Crystals that contain selenium, band gaps from calculation

We report calculated band gaps for 9 crystals that contain selenium. Calculations used PBE0+D3(BJ) in the unnamed code. Geometries were taken from a preceding PBE relaxation. The mean atomic mass is not a calculated quantity. It follows directly from the chemical formula.

| crystal | band gap (eV) | mean atomic mass (u) |
|---|---|---|
| GaCuSe2 (I-42d) | 1.75 | 73 |
| InCuSe2 (I-42d) | 1.24 | 84 |
| Mg5SeS4 (R3m) | 4.31 | 33 |
| KInSe2 (I-42d) | 2.88 | 78 |
| Zn5SeS4 (R3m) | 3.26 | 53 |
| Cd5SeS4 (R3m) | 2.26 | 77 |
| AlCuSe2 (I-42d) | 2.76 | 62 |
| AlGaCu2Se4 (I-4) | 2.21 | 67 |
| LiInSe2 (I-42d) | 3.10 | 70 |

Among the listed crystals, band gap is largest for Mg5SeS4 (4.31 eV) and smallest for InCuSe2 (1.24 eV). Crystals with a larger band gap tend to have a lower mean atomic mass. For KInSe2 and AlGaCu2Se4 the trend does not hold: KInSe2 has the larger band gap (2.88 eV, 2.21 eV for AlGaCu2Se4), and its mean atomic mass of 78 u is higher than the 67 u of AlGaCu2Se4.